The table below lists the maximum shift of a host atom, maximum gap near the Fermi level and defect formation energy of 19 point defects in crystals that contain aluminium. All values were calculated with PBE in VASP 6.6.1.

\begin{tabular}{lrrrrr}
\hline
crystal & crystal structure & defect & max. shift of a host atom (Å) & max. gap near the Fermi level (eV) & defect formation energy (eV) \\
\hline
Al5GaInAs7 & Cm & As interstitial, cell of 29 atoms & 2.1 & 0.3 & 2.95 \\
AlGa2In3N6 & Cm & N vacancy (next to 1 Al, 2 Ga and 1 In), cell of 35 atoms & 0.8 & 1.2 & 2.60 \\
Al2GaBAs4 & Pm & As vacancy (site 4 of 4), cell of 31 atoms & 0.7 & 0.4 & 3.01 \\
AlInSbAs & Pmm2 & Sb vacancy, cell of 31 atoms & 0.6 & 0.4 & 2.32 \\
AlGa3InN5 & Cm & Al interstitial, cell of 31 atoms & 0.5 & 0.8 & 5.00 \\
Sc2Al3InN6 & Amm2 & N vacancy (site 2 of 6), cell of 23 atoms & 0.5 & 0.8 & 2.13 \\
AlGaInP3 & P3m1 & P vacancy (next to 3 Al and 1 Ga), cell of 35 atoms & 0.4 & 0.5 & 4.04 \\
Al7As3P4 & R3m & As vacancy (site 3 of 3), cell of 41 atoms & 0.4 & 0.6 & 3.75 \\
Sc2AlBiO6 & R3 & Bi vacancy, cell of 39 atoms & 0.3 & 2.7 & 3.43 \\
Al3GaSb4 & Cm & Sb-on-Al antisite (site 3 of 3), cell of 32 atoms & 0.3 & 0.4 & 1.65 \\
AlGa3In2N6 & P3m1 & Al-on-In antisite (site 1 of 2), cell of 36 atoms & 0.2 & 0.7 & -3.46 \\
AlInS3 & R3c & Al vacancy, cell of 29 atoms & 0.2 & 1.4 & 5.61 \\
YAlO3 & R3 & Al-on-Y antisite (site 1 of 2), cell of 40 atoms & 0.2 & 3.9 & 3.15 \\
Al2AsP & P-4m2 & P vacancy, cell of 31 atoms & 0.2 & 1.0 & 4.31 \\
ScAlSb2 & R3m & Sc-on-Al antisite, cell of 28 atoms & 0.2 & 1.0 & -0.60 \\
AlSb & zinc blende & Al interstitial, cell of 33 atoms & 0.1 & 0.9 & 2.65 \\
AlGaO3 & Cm & Ga-on-Al antisite (6-fold site), cell of 30 atoms & 0.1 & 2.9 & 2.97 \\
AlGa5P6 & P3m1 & P-on-Ga antisite (site 2 of 5), cell of 36 atoms & 0.1 & 0.4 & 2.60 \\
MgAlGaO4 & R3m & Al-on-Ga antisite, cell of 28 atoms & 0.1 & 2.9 & -3.20 \\
\hline
\end{tabular}

The defect formation energy and the maximum shift of a host atom do not appear to be related in any clear way for these crystals. Compare the As interstitial in Al5GaInAs7 and the Ga-on-Al antisite in AlGaO3. Their defect formation energies are almost equal, 2.95 eV and 2.97 eV, while the maximum shift of a host atom is 2.1 Å for the As interstitial in Al5GaInAs7 and 0.1 Å for the Ga-on-Al antisite in AlGaO3.

The defects are neutral, and their energies are for atoms exchanged with the pure elements.